# Density and volume per atom of crystals that contain hafnium

This table contains 11 crystals that contain hafnium. Their density and volume per atom were computed with PBE in CP2K 2026.2. The mean atomic mass is not a result of the calculations but follows from the chemical formula. With PBE, volumes are usually overestimated slightly, and densities are therefore slightly underestimated.

```
crystal             density (g/cm³)  mean atomic mass (u)  volume per atom (Å³)
Hf5Ti5Nb2 (Pm)                 9.28                 109.8                19.656
HfN (wurtzite)                10.89                  96.2                14.676
ZrHfAlNi (F-43m)               8.36                  88.8                17.648
HfAlNi (P-62m)                 9.34                  88.1                15.657
Hf2TiSi3 (P-3m1)               7.43                  81.5                18.226
CaHfPd4P4 (C2/m)               7.49                  76.8                17.020
ZrHfCN (R3m)                  10.01                  73.9                12.264
Hf2ZnHgO6 (R-3)                9.54                  71.9                12.515
HfNiSi4 (R-3m)                 6.18                  58.3                15.654
Hf2SiGeO8 (I-4m2)              7.13                  48.8                11.363
HfSi2Ge4SnO16 (Cm)             6.16                  37.5                10.116
```

A general tendency is observed for the volume per atom and the mean atomic mass to rise together. The tendency is not followed by Hf2TiSi3 and HfN. Although the volume per atom of Hf2TiSi3 is larger (18.226 Å³ against 14.676 Å³), its mean atomic mass is lower than that of HfN (81.5 u against 96.2 u). Crystals that contain oxygen, 3 in number, average 11.331 Å³ in volume per atom, while the remaining crystals average 16.350 Å³. HfAlNi and HfNiSi4 are nearly alike in volume per atom (15.657 Å³ and 15.654 Å³) yet differ clearly in mean atomic mass (88.1 u and 58.3 u).